Calculated values of formation energy, mean nearest-neighbour distance and density for 12 crystals that contain vanadium are collected in the table. The calculations used r2SCAN in VASP 6.6.1. Mean atomic masses are taken from the formula and are not results of the calculations.

```json
[
  {"crystal": "VPdPt (Fddd)", "formation energy (eV/atom)": -0.467, "mean nearest-neighbour distance (Å)": 2.6753, "mean atomic mass (u)": 117.48, "density (g/cm³)": 13.65},
  {"crystal": "VWSi (P-62m)", "formation energy (eV/atom)": -0.285, "mean nearest-neighbour distance (Å)": 2.5009, "mean atomic mass (u)": 87.62, "density (g/cm³)": 10.36},
  {"crystal": "VMoGe4 (Cmme)", "formation energy (eV/atom)": -0.097, "mean nearest-neighbour distance (Å)": 2.6536, "mean atomic mass (u)": 72.90, "density (g/cm³)": 8.19},
  {"crystal": "Hf2VIrO8 (Cmm2)", "formation energy (eV/atom)": -2.783, "mean nearest-neighbour distance (Å)": 1.9427, "mean atomic mass (u)": 60.68, "density (g/cm³)": 8.89},
  {"crystal": "NbVIr2O8 (Cmm2)", "formation energy (eV/atom)": -1.907, "mean nearest-neighbour distance (Å)": 1.9282, "mean atomic mass (u)": 54.69, "density (g/cm³)": 8.41},
  {"crystal": "HfNb2V2N5 (R3m)", "formation energy (eV/atom)": -1.301, "mean nearest-neighbour distance (Å)": 2.1439, "mean atomic mass (u)": 53.62, "density (g/cm³)": 8.83},
  {"crystal": "VIn3O6 (R3)", "formation energy (eV/atom)": -2.025, "mean nearest-neighbour distance (Å)": 2.0674, "mean atomic mass (u)": 49.14, "density (g/cm³)": 6.73},
  {"crystal": "VGaO3 (R3c)", "formation energy (eV/atom)": -2.345, "mean nearest-neighbour distance (Å)": 1.9357, "mean atomic mass (u)": 33.73, "density (g/cm³)": 5.60},
  {"crystal": "Rb2KVO8 (I-42m)", "formation energy (eV/atom)": -1.453, "mean nearest-neighbour distance (Å)": 1.8222, "mean atomic mass (u)": 32.41, "density (g/cm³)": 3.52},
  {"crystal": "VC (rock salt)", "formation energy (eV/atom)": -0.593, "mean nearest-neighbour distance (Å)": 2.0743, "mean atomic mass (u)": 31.48, "density (g/cm³)": 5.86},
  {"crystal": "TiV3O8 (C222)", "formation energy (eV/atom)": -2.789, "mean nearest-neighbour distance (Å)": 1.9137, "mean atomic mass (u)": 27.39, "density (g/cm³)": 4.15},
  {"crystal": "NaVMnF6 (P4_2nm)", "formation energy (eV/atom)": -3.110, "mean nearest-neighbour distance (Å)": 1.9922, "mean atomic mass (u)": 26.98, "density (g/cm³)": 3.54}
]
```

The formation energy is highest for VMoGe4 (-0.097 eV/atom) and lowest for NaVMnF6 (-3.110 eV/atom). On the whole, the crystals with a higher formation energy are also those with a larger mean nearest-neighbour distance, with some exceptions. Against the trend, the mean nearest-neighbour distance of Rb2KVO8 (1.8222 Å) is smaller than that of NaVMnF6 (1.9922 Å), even though the formation energy of Rb2KVO8 is higher, -1.453 eV/atom against -3.110 eV/atom.